Calculated formation energy, band gap on the k-point mesh and net spin moment per atom of crystals that contain cobalt

For 10 crystals that contain cobalt, the formation energy, band gap on the k-point mesh and net spin moment per atom given below were obtained from PBE+U calculations performed with VASP. A gap below 0.1 eV counts as zero.

| crystal | formation energy (eV/atom) | gap on the k-point mesh (eV) | net moment per atom (μB) |
|---|---|---|---|
| Cs3MnCo2F9 (P6_3/mmc) | -2.761 | 3.4 | 0.00 |
| K2Nb4Co2O13 (C2/m) | -2.644 | 1.9 | 0.29 |
| Ti2VCoO6 (R3) | -2.815 | 1.0 | 0.00 |
| Co6SnO8 (I4/mmm) | -1.277 | 0.8 | 0.00 |
| Co3Ni2AgO8 (R3m) | -1.095 | 0.2 | 0.14 |
| NaCoCuO2 (Pnma) | -1.065 | 0.0 | 0.60 |
| GdCo4B4 (P4_2/nmc) | -0.465 | 0.0 | 0.80 |
| Eu4InCo (F-43m) | -0.062 | 0.0 | 4.82 |
| Eu3Co6Sn5 (Immm) | -0.216 | 0.0 | 1.13 |
| LaGd2Co2 (R-3) | -0.074 | 0.0 | 2.89 |

Despite a similar formation energy, -2.761 eV/atom for Cs3MnCo2F9 and -2.815 eV/atom for Ti2VCoO6, the two crystals differ considerably in band gap on the k-point mesh: 3.4 eV and 1.0 eV. Crystals with a higher formation energy tend to have a smaller band gap on the k-point mesh. Not all crystals follow this pattern. The formation energy is higher for Cs3MnCo2F9 (-2.761 eV/atom) than for Ti2VCoO6 (-2.815 eV/atom), whereas the band gap on the k-point mesh of Cs3MnCo2F9 (3.4 eV) is larger than that of Ti2VCoO6 (1.0 eV).